Listed here are 11 crystals of three elements with their elastic constant C12 and minimum optical phonon frequency, all calculated at the PET-MAD-S 1.6 level using UPET 0.3.1.

| crystal | C12 (GPa) | min. optical phonon at Γ (cm⁻¹) |
|---|---|---|
| Cu2AgSn (F-43m) | 107 | 83 |
| BaSnO3 (cubic perovskite) | 82 | 130 |
| ZnPb3S4 (R-3m) | 73 | 19 |
| ScInN2 (R3m) | 103 | 108 |
| HgPbTe2 (R-3m) | 40 | 35 |
| HfTaV4 (R-3m) | 100 | 76 |
| NbVN2 (P3m1) | 191 | 112 |
| Y3GaP4 (Pm-3m) | 28 | -117 |
| TaNb2W (Heusler) | 128 | 108 |
| Ba4BiSb (I4mm) | 9 | 47 |
| LiIn2Bi (Heusler) | 33 | 59 |

Crystals with a higher elastic constant C12 tend to have a higher minimum optical phonon frequency as well. Not every pair fits. Cu2AgSn has an elastic constant C12 of 107 GPa and BaSnO3 one of 82 GPa, yet the minimum optical phonon frequency of Cu2AgSn (83 cm⁻¹) is lower than that of BaSnO3 (130 cm⁻¹). The tendency also fails for ZnPb3S4 and Ba4BiSb, where ZnPb3S4 has the higher elastic constant C12, at 73 GPa against 9 GPa, while its minimum optical phonon frequency of 19 cm⁻¹ is lower than the 47 cm⁻¹ of Ba4BiSb. The minimum optical phonon frequency ranges from -117 cm⁻¹ for Y3GaP4 to 130 cm⁻¹ for BaSnO3. In the table of phonon frequencies, a negative value stands for an imaginary frequency, which means the structure is not stable in this form.